Below are 8 crystals of space group P-4m2 with their mean nearest-neighbour distance and longitudinal speed of sound, each calculated with rev-vdW-DF2 using CP2K.

| crystal | mean nearest-neighbour distance (Å) | longitudinal speed of sound (km/s) |
|---|---|---|
| SiC3 | 1.6969 | 13.8 |
| GaAlN2 | 1.9209 | 8.4 |
| SnC3 | 1.8181 | 7.3 |
| GaInN2 | 2.0415 | 6.1 |
| Si2GeSn | 2.5049 | 5.4 |
| Zn2SeS | 2.3921 | 4.7 |
| Cd2SeS | 2.6008 | 3.7 |
| Hg2SeS | 2.6302 | 2.9 |

Hg2SeS has the largest mean nearest-neighbour distance in the table (2.6302 Å), and SiC3 has the smallest (1.6969 Å). Longitudinal speed of sound and mean nearest-neighbour distance mostly move in opposite directions here. One exception: GaAlN2 has a higher longitudinal speed of sound than SnC3 (8.4 km/s against 7.3 km/s), while its mean nearest-neighbour distance is larger (1.9209 Å against 1.8181 Å). The mean nearest-neighbour distance increases at every step of the series Zn2SeS 2.3921 Å, Cd2SeS 2.6008 Å, Hg2SeS 2.6302 Å, where one element moves down a group.